# Calculated effective electron mass and minimum direct gap of crystals of three elements

We calculate the effective electron mass and minimum direct gap of 15 crystals of three elements. We use PW91 and run the calculations in ABINIT. The table below shows the results. The geometries are those relaxed with PBEsol, not with the method used for the values. The column of mean atomic mass needs no calculation. The formula determines it.

```
crystal   structure  electron mass (mₑ)  mean atomic mass (u)  minimum direct gap (eV)
TiSiO4        F-43m                3.65                    23                     4.41
ZrHf3O8       P-42m                0.89                    63                     4.52
ZrHfO4        P-4m2                0.86                    56                     4.39
ScInN2         R-3m                0.71                    47                     2.55
SiCO4         F-43m                0.64                    17                     5.94
Li2Si2O5       Ccc2                0.56                    17                     5.40
SnSiO4        F-43m                0.49                    35                     2.94
Li2AgCl3       Immm                0.44                    38                     3.64
ZrSO         P4/nmm                0.42                    46                     0.72
Si5SnC6        P3m1                0.42                    28                     2.40
Si3Ge3N8         R3                0.36                    30                     3.16
AlInO3          R3c                0.29                    38                     2.47
K5AgSe3       P-62m                0.27                    60                     1.19
K5CuSe3       P-62m                0.26                    55                     0.71
ScIn2N3        P3m1                0.14                    53                     0.80
```

The minimum direct gap ranges from 0.71 eV for K5CuSe3 to 5.94 eV for SiCO4. As a rule, a larger minimum direct gap comes with a larger effective electron mass. The rule is a tendency, not a law.

An exception is SiCO4 against TiSiO4. Its minimum direct gap is larger (5.94 eV against 4.41 eV), yet its effective electron mass is smaller (0.64 mₑ against 3.65 mₑ). Group the crystals. Those that contain oxygen (8 of them) average 3.85 eV in minimum direct gap. The remaining ones average 2.06 eV. The minimum direct gap of TiSiO4 is 4.41 eV. The minimum direct gap of ZrHfO4 is 4.39 eV, nearly the same. Yet the effective electron mass is 3.65 mₑ for TiSiO4 and 0.86 mₑ for ZrHfO4.